## Volume per atom and minimum direct gap of crystals of three elements

We calculated the volume per atom and minimum direct gap for 7 crystals of three elements, using optB88-vdW in CP2K 2026.2, and collected the results in the table that follows.

| crystal | structure | volume per atom (Å³) | minimum direct gap (eV) |
|---|---|---|---|
| Sc2GeTe4 | I-4m2 | 29.704 | 0.26 |
| KVSe2 | C2/c | 28.025 | 0.39 |
| ZrTiS4 | P-3m1 | 21.116 | 0.41 |
| Hf3GeO8 | Immm | 11.840 | 2.11 |
| Al2GaN3 | I-4m2 | 11.020 | 3.14 |
| TiGeO4 | Cmmm | 10.270 | 1.15 |
| Si3SnO8 | C2/m | 9.048 | 3.04 |

If you run down the column, Sc2GeTe4 has the largest volume per atom at 29.704 Å³, and Si3SnO8 has the smallest at 9.048 Å³. On the whole, the larger the volume per atom, the smaller the minimum direct gap, as a rule rather than without fail.

The tendency does not hold for every pair. Hf3GeO8 has the larger volume per atom (11.840 Å³ against 10.270 Å³ for TiGeO4), yet its minimum direct gap of 2.11 eV is larger than that of TiGeO4, at 1.15 eV. The mean volume per atom is 10.386 Å³ for the 3 crystals that contain oxygen and 22.466 Å³ for all the rest.